**Worked example: band gap and electron affinity of films with (11-20) faces that contain oxygen**

For 13 films with (11-20) faces that contain oxygen, the band gap and electron affinity are given in the following table. The values were obtained from calculations with PBEsol in VASP.

| crystal | crystal structure | film | band gap (eV) | electron affinity (eV) |
|---|---|---|---|---|
| WO3(11-20) | P6/mmm | 12.3 Å | 0.68 | 6.361 |
| SrBi2O6(11-20) | P-31m | 8.4 Å | 0.77 | 6.170 |
| MgSnO3(11-20) | R-3 | 7.9 Å | 1.39 | 5.418 |
| AlGaO3(11-20) | R3c | 9.8 Å | 2.27 | 4.844 |
| Ga2InCuO4(11-20) | P-6m2 | 4.5 Å | 0.37 | 4.219 |
| Li2TaNbO6(11-20) | R-3 | 7.7 Å | 2.76 | 4.200 |
| MgZnO2(11-20) | – | 8 Å, Mg at the surface | 0.90 | 3.801 |
| LiGaO2(11-20) | R-3m | 4.4 Å | 2.02 | 3.499 |
| Sc2SeSO(11-20) | P6_3mc | 7.1 Å | 1.68 | 3.380 |
| KBrO3(11-20) | R3m | 11.9 Å | 3.90 | 2.670 |
| LiAlO2(11-20) | R-3m | 5.6 Å | 3.48 | 2.462 |
| ScAlO3(11-20) | R3m | 8.0 Å | 3.96 | 2.422 |
| LaGdO3(11-20) | P3m1 | 3.8 Å | 2.66 | 1.585 |

- When the crystals are compared in pairs, the one with the larger electron affinity usually has the smaller band gap.
- The trend does not hold everywhere. Compared with MgZnO2(11-20), AlGaO3(11-20) has a larger electron affinity (4.844 eV against 3.801 eV), but its band gap is larger (2.27 eV against 0.90 eV).
- A further exception is found for Li2TaNbO6(11-20) and Sc2SeSO(11-20). The larger electron affinity is held by Li2TaNbO6(11-20) (4.200 eV against 3.380 eV), yet its band gap is larger: 2.76 eV compared with 1.68 eV for Sc2SeSO(11-20).
- The electron affinity of Ga2InCuO4(11-20) (4.219 eV) is close to that of Li2TaNbO6(11-20) (4.200 eV). Their band gap, however, differs clearly, with 0.37 eV for Ga2InCuO4(11-20) against 2.76 eV for Li2TaNbO6(11-20).
- The electron affinity ranges from 1.585 eV for LaGdO3(11-20) to 6.361 eV for WO3(11-20).